**On the electron affinity and band gap of films that contain fluorine**

The table below lists the electron affinity and band gap of 9 films that contain fluorine. All values were calculated with PBEsol using Quantum ESPRESSO.

<table>
<tr><th>crystal</th><th>crystal structure</th><th>film</th><th>electron affinity (eV)</th><th>band gap (eV)</th></tr>
<tr><td>NaAgH2F4(010)</td><td>C2/m</td><td>5.3 Å</td><td>2.9</td><td>2.88</td></tr>
<tr><td>Cs2SiF6(110)</td><td>Fm-3m</td><td>6.3 Å</td><td>1.4</td><td>6.52</td></tr>
<tr><td>ZrSiN2F2(010)</td><td>Fdd2</td><td>4.9 Å</td><td>3.7</td><td>2.57</td></tr>
<tr><td>SnF2(001)</td><td>P2_12_12_1</td><td>12.3 Å</td><td>2.2</td><td>3.46</td></tr>
<tr><td>LiAgF2(11-20)</td><td>P6_3/mmc</td><td>7.3 Å</td><td>4.5</td><td>1.72</td></tr>
<tr><td>Al4N3F3(100)</td><td>C2</td><td>12.2 Å</td><td>3.2</td><td>1.61</td></tr>
<tr><td>CaZnF4(010)</td><td>Cmmm</td><td>10.6 Å</td><td>3.3</td><td>4.32</td></tr>
<tr><td>SrCaF4(110)</td><td>–</td><td>8 Å, Ca at the surface</td><td>1.2</td><td>5.68</td></tr>
<tr><td>Cs2PdF6(110)</td><td>Fm-3m</td><td>9.5 Å</td><td>5.1</td><td>2.03</td></tr>
</table>

Of all entries, the electron affinity of Cs2PdF6(110) is the largest, with 5.1 eV. The electron affinity of SrCaF4(110) is the smallest, with 1.2 eV. The band gap and the electron affinity are broadly related in the opposite sense, a larger band gap usually going with a smaller electron affinity. The tendency does not hold for ZrSiN2F2(010) and Al4N3F3(100). Here ZrSiN2F2(010) has the larger band gap (2.57 eV, against 1.61 eV for Al4N3F3(100)), but its electron affinity, 3.7 eV, is larger than the 3.2 eV found for Al4N3F3(100).